# Crystals of space group R-3: band gap, density and volume per atom

Here we look at 10 crystals of space group R-3. Their band gap, density and volume per atom were calculated with optB88-vdW, using CP2K, and are given in the table.

| crystal | band gap (eV) | density (g/cm³) | volume per atom (Å³) |
|---|---|---|---|
| La2WS6 | 0.000 | 5.402 | 22.3 |
| ZnPbO3 | 0.000 | 8.232 | 12.9 |
| ZrHf2S6 | 0.971 | 5.263 | 22.5 |
| MoTe3O12 | 1.164 | 5.358 | 13.0 |
| ZnSnO3 | 1.213 | 6.449 | 12.0 |
| HfSnO3 | 2.486 | 6.535 | 17.5 |
| Sr2TaBiO6 | 2.565 | 7.295 | 15.0 |
| LiNbO3 | 3.833 | 4.320 | 11.4 |
| TiZnF6 | 4.165 | 3.771 | 12.5 |
| CaMgC2O6 | 5.210 | 2.809 | 10.9 |

When we compare the band gap with the volume per atom, we see that a larger band gap usually comes with a smaller volume per atom. HfSnO3 and ZnPbO3 depart from this pattern. The band gap is larger for HfSnO3 (2.486 eV) than for ZnPbO3 (0.000 eV), yet the volume per atom of HfSnO3, at 17.5 Å³, is larger than the 12.9 Å³ found for ZnPbO3. Likewise, for Sr2TaBiO6 and ZnSnO3 the band gap is larger for Sr2TaBiO6 (2.565 eV against 1.213 eV), but the volume per atom does not go along with it: 15.0 Å³ for Sr2TaBiO6 is larger than 12.0 Å³ for ZnSnO3. The 7 crystals that contain oxygen have a mean volume per atom of 13.2 Å³, compared with 19.1 Å³ for the others. Of all the crystals in the table, ZrHf2S6 has the largest volume per atom (22.5 Å³) and CaMgC2O6 the smallest (10.9 Å³).